# Density of states near the Fermi level and lattice parameter a of crystals of space group P6/mmm

For 8 crystals of space group P6/mmm, density of states near the Fermi level and lattice parameter a were computed at the vdW-DF-cx level with VASP, as listed below. Mean atomic mass needs no calculation. The formula fixes it.

| crystal | DOS within 0.2 eV of the Fermi level (states/eV per atom) | mean atomic mass (u) | a (Å) |
|---|---|---|---|
| TiB2 | 0.1 | 23 | 3.0287 |
| MnB2 | 0.3 | 26 | 2.9822 |
| VB2 | 0.4 | 24 | 2.9933 |
| TaB2 | 0.3 | 68 | 3.0968 |
| ZrB2 | 0.1 | 38 | 3.1657 |
| AlB2 | 0.1 | 16 | 3.0097 |
| HfB2 | 0.1 | 67 | 3.1364 |
| SnSb | 0.5 | 120 | 3.2313 |

The lattice parameter a and the mean atomic mass tend to increase together across the table. Compare TiB2 with MnB2: lattice parameter a 3.0287 Å and 2.9822 Å, mean atomic mass 23 u and 26 u. Here the larger lattice parameter a comes with the lower mean atomic mass. Lattice parameter a down the group, one element varied: TiB2 3.0287 Å, ZrB2 3.1657 Å, HfB2 3.1364 Å. The steps differ in sign.